# Worked example: minimum direct gap and effective hole mass for crystals of space group Pm that contain nitrogen

The minimum direct gap and effective hole mass of 8 crystals of space group Pm that contain nitrogen are given below. These values come from calculations with PBE in SIESTA 5.4.2. Before these calculations, all structures had been relaxed with PBEsol. The mean atomic mass is not a calculated result. It follows directly from the chemical formula.

| crystal | minimum direct gap (eV) | hole mass (mₑ) | mean atomic mass (u) |
|---|---|---|---|
| GaIn2BN4 | 0.844 | 0.3 | 45.78 |
| V3Ga3N8 | 0.934 | 1.5 | 33.86 |
| Si5PbN8 | 1.914 | 2.0 | 32.83 |
| TiSiGeN4 | 2.312 | 1.1 | 29.23 |
| ZrSi5N8 | 2.727 | 1.2 | 24.55 |
| YAl2GaN4 | 2.772 | 2.2 | 33.58 |
| HfSi5N8 | 3.042 | 1.2 | 30.78 |
| Al2GaBN4 | 3.827 | 0.7 | 23.82 |

We look for a trend between the effective hole mass and the mean atomic mass. This table shows none. Of all the crystals, YAl2GaN4 has the largest effective hole mass, with 2.2 mₑ. At the other end stands GaIn2BN4, with 0.3 mₑ.

Not every crystal in this list may be possible to make. Calculations of this kind do not answer that question. Some exist only on paper.